**Calculated net spin moment per atom and degree of spin polarisation near the Fermi level for crystals of space group Pmm2**

This table gives 9 crystals of space group Pmm2 with their net spin moment per atom and degree of spin polarisation near the Fermi level, calculated in FLEUR MaX-R8.1 with WC. Relaxation of the structures was done earlier, with PBE. Mean atomic mass is taken from the formula alone.

```
crystal,net moment per atom (μB),mean atomic mass (u),degree of spin polarisation (%)
Fe2Ni2PdPt3,1.158,115,53.95
Fe2Ni2PdIr3,0.926,114,5.16
ScHf2V,0.231,113,22.20
Co5Ru3,0.727,75,3.74
MnCoNiPd,1.570,70,51.24
Fe2Co3Ni2Pd,1.509,64,57.94
CoNiCu2,0.488,61,54.48
Co5Cu3,1.006,61,62.76
Fe3Co5,2.085,58,65.34
```

Fe3Co5 has the highest degree of spin polarisation near the Fermi level at 65.34 %. Co5Ru3 has the lowest degree of spin polarisation near the Fermi level at 3.74 %. Crystals with a higher degree of spin polarisation near the Fermi level mostly have a lower mean atomic mass, with some exceptions. One exception: the degree of spin polarisation near the Fermi level of Fe2Ni2PdPt3 is higher than that of Co5Ru3, 53.95 % against 3.74 %, yet its mean atomic mass, 115 u, is higher than 75 u. With degree of spin polarisation near the Fermi level at 53.95 % for Fe2Ni2PdPt3 and 54.48 % for CoNiCu2, mean atomic mass still separates them: 115 u and 61 u. These calculations do not show whether all of these crystals can be made. Some exist only on paper.